Calculations with PET-OMAD-S+D3(BJ) in UPET provided the surface energy and mean nearest-neighbour distance of the 9 films that contain arsenic collected in the following table.

```
crystal             crystal structure    film  surface energy (J/m²)  mean nearest-neighbour distance (Å)
Al2AsP(11-20)                     R3m   3.9 Å                   0.99                                 2.33
NaZnAs(100)                    P4/nmm  10.3 Å                   0.93                                 2.63
Al6SbAs3P2(10-10)                P31m   6.0 Å                   1.08                                 2.38
ZnSnAs2(110)                    I-42d   6.2 Å                   0.89                                 2.47
BAs(110)                  zinc blende   5.1 Å                   2.02                                 2.02
In2AsP(11-20)                     R3m   4.2 Å                   0.75                                 2.53
Al3Ga2As3P2(11-20)                R3m   5.9 Å                   1.11                                 2.38
B3SbAs2(11-20)                   P3m1   5.2 Å                   1.76                                 2.05
Al5AsP4(100)                      I-4  13.2 Å                   1.79                                 2.34
```

The surface energy and the mean nearest-neighbour distance vary largely in opposite directions: a higher surface energy usually coincides with a smaller mean nearest-neighbour distance. Al3Ga2As3P2(11-20) and Al2AsP(11-20) do not follow the tendency. The surface energy is 1.11 J/m² for Al3Ga2As3P2(11-20) and 0.99 J/m² for Al2AsP(11-20), so higher for Al3Ga2As3P2(11-20), while the mean nearest-neighbour distance of Al3Ga2As3P2(11-20) (2.38 Å) is larger than that of Al2AsP(11-20) (2.33 Å). The mean nearest-neighbour distance ranges from 2.02 Å for BAs(110) to 2.63 Å for NaZnAs(100).